**Results for crystals that contain tin: volume per atom and density**

Listed below are 12 crystals that contain tin with their volume per atom and density, as obtained from GFN1-xTB calculations in tblite. The mean atomic mass is not a calculated result but follows directly from the chemical formula.

| crystal | structure | volume per atom (Å³) | mean atomic mass (u) | density (g/cm³) |
|---|---|---|---|---|
| Ge5Sn | P2_1 | 22.48 | 80.31 | 5.93 |
| GeSn3 | P2/m | 31.12 | 107.19 | 5.72 |
| GeSn5 | P3m1 | 32.25 | 111.03 | 5.72 |
| GeSn | zinc blende | 28.28 | 95.67 | 5.62 |
| SiGeSn6 | P-4m2 | 30.82 | 101.62 | 5.48 |
| SiGe5Sn2 | Aem2 | 25.65 | 78.58 | 5.09 |
| SiGe3Sn2 | Imm2 | 26.34 | 80.57 | 5.08 |
| SiGeSn | P3m1 | 26.13 | 73.14 | 4.65 |
| SiSn | C2/c | 26.72 | 73.40 | 4.56 |
| Si6SnC9 | P3m1 | 10.82 | 24.71 | 3.79 |
| Si5Sn2 | R3m | 24.42 | 53.98 | 3.67 |
| Si3Sn | P2/m | 24.01 | 50.74 | 3.51 |

The volume per atom and the mean atomic mass largely increase together: the higher the mean atomic mass, the larger the volume per atom in most cases. An exception to this tendency is Ge5Sn: its mean atomic mass is higher than that of SiGeSn (80.31 u against 73.14 u), yet its volume per atom is smaller (22.48 Å³ against 26.13 Å³). A mean volume per atom of 27.88 Å³ is obtained for the 8 crystals that contain germanium, compared with 21.49 Å³ for the others. The volume per atom ranges from 10.82 Å³ for Si6SnC9 to 32.25 Å³ for GeSn5.